Values of maximum atomic spin moment and maximum gap near the Fermi level across point defects in crystals that contain strontium

We report the calculated maximum atomic spin moment and maximum gap near the Fermi level of 9 point defects in crystals that contain strontium. All values come from HSE06 runs in the unnamed code. The structures used here were obtained from an earlier relaxation with r2SCAN.

| crystal | crystal structure | defect | max. spin moment of an atom (μB) | max. gap near the Fermi level (eV) |
|---|---|---|---|---|
| Sr2Ti3O8 | C2/m | Ta-doped, cell of 26 atoms | 0.69 | 3.31 |
| SrBiClO2 | Cmcm | 16.7% Se | 0.59 | 3.18 |
| Sr2NbAlO6 | Fm-3m | Zn-doped, cell of 40 atoms | 0.15 | 3.77 |
| Sr3V2O8 | R-3m | Hf-doped, cell of 26 atoms | 0.27 | 4.18 |
| SrTiO3 | I4/mcm | Zn-doped, cell of 40 atoms | 0.19 | 2.39 |
| SrGa2Te2Se2 | Cccm | Sb-doped, cell of 28 atoms | 0.33 | 1.04 |
| Sr2FeO3 | Immm | Fe vacancy, cell of 29 atoms | 3.49 | 1.98 |
| SrCl2 | fluorite | Cl vacancy, cell of 23 atoms | 0.02 | 4.71 |
| SrMoO4 | I4_1/a | K-doped, cell of 48 atoms | 0.10 | 4.97 |

In most cases, the maximum gap near the Fermi level is smaller where the maximum atomic spin moment is larger. Compared with Zn-doped SrTiO3, Ta-doped Sr2Ti3O8 has a larger maximum atomic spin moment, 0.69 μB against 0.19 μB, and nevertheless a larger maximum gap near the Fermi level, 3.31 eV against 2.39 eV. Among these crystals, the maximum gap near the Fermi level of K-doped SrMoO4 is largest, at 4.97 eV. That of Sb-doped SrGa2Te2Se2 is smallest, at 1.04 eV.